Calculated density, mean nearest-neighbour distance and bulk modulus of crystals that contain iron

The table below lists the density, mean nearest-neighbour distance and bulk modulus of 10 crystals that contain iron, all calculated with PET-OMat-S in UPET.

```
crystal,structure,density (g/cm³),mean nearest-neighbour distance (Å),bulk modulus (GPa)
FeNiSi4,R-3m,4.81,2.32,144.4
Y4MnFe3Si4,P-4m2,5.34,2.55,82.9
FeCoSb2PS,Pm,6.87,2.35,110.2
Sc4FeCo3Rh4,P2/m,7.48,2.58,131.1
FeTeSe,Pmn2_1,7.68,2.45,114.6
Fe4Co3Ni,I4/mmm,8.30,2.45,167.7
Fe3Ni2,Fmmm,8.36,2.44,164.3
MnFe2Ni2Pd3,Amm2,9.35,2.57,156.7
MnFeRh2,Heusler,9.43,2.63,198.6
FeCoNi3Pt3,P-4m2,14.09,2.60,176.9
```

The bulk modulus is highest for MnFeRh2, at 198.6 GPa, and lowest for Y4MnFe3Si4, at 82.9 GPa. The density and the bulk modulus tend to rise together: where the density is higher, the bulk modulus is usually higher too. One exception is FeCoSb2PS compared with FeNiSi4. Its density of 6.87 g/cm³ exceeds the 4.81 g/cm³ of FeNiSi4, while its bulk modulus of 110.2 GPa is lower than the 144.4 GPa of FeNiSi4. A second exception appears when MnFe2Ni2Pd3 is compared with Fe4Co3Ni. MnFe2Ni2Pd3 has the higher density (9.35 g/cm³ against 8.30 g/cm³), yet its bulk modulus of 156.7 GPa is lower than the 167.7 GPa found for Fe4Co3Ni. If we split the table, the 5 crystals that contain nickel come to a mean bulk modulus of 162.0 GPa, and the remaining ones to 127.5 GPa.